Minimum direct gaps for a set of crystals that contain oxygen

Listed below are the minimum direct gaps of 15 crystals that contain oxygen, as calculated with r2SCAN+rVV10 in VASP 6.6.1. All structures were first relaxed with PBEsol, and these relaxed structures were used here. The mean atomic mass is not a result of the calculations. It follows directly from the chemical formula.

| crystal | structure | minimum direct gap (eV) | mean atomic mass (u) |
|---|---|---|---|
| Hf2SiGeO8 | I-4 | 5.30 | 49 |
| Zr3HfO8 | P-4m2 | 4.69 | 48 |
| LuYSc2O6 | P3m1 | 4.64 | 45 |
| InBO3 | R-3c | 4.00 | 35 |
| Zr4HfO10 | I4/mmm | 4.00 | 47 |
| ScGa2InO6 | R3 | 3.64 | 40 |
| ZrHf2TiO8 | Cmmm | 3.08 | 52 |
| Ba2TaBiO6 | R-3 | 2.87 | 76 |
| Li2SnO3 | Cmc2_1 | 2.65 | 30 |
| CaLiNbPbO6 | F-43m | 2.57 | 44 |
| Bi2O3 | P-42_1c | 1.76 | 93 |
| WTeO6 | P4/mmm | 1.65 | 51 |
| AlInCu2O4 | C2/m | 1.48 | 42 |
| CoAgO2 | P6_3/mmc | 1.29 | 50 |
| Li2TeH2O | Pm | 0.97 | 27 |

In this table, minimum direct gap and mean atomic mass show no clear relation. At the top end of the minimum direct gap range stands Hf2SiGeO8 with 5.30 eV. The bottom end is Li2TeH2O with 0.97 eV. For the crystals that contain hafnium, 4 in number, the mean minimum direct gap is 4.27 eV. The rest come to 2.50 eV.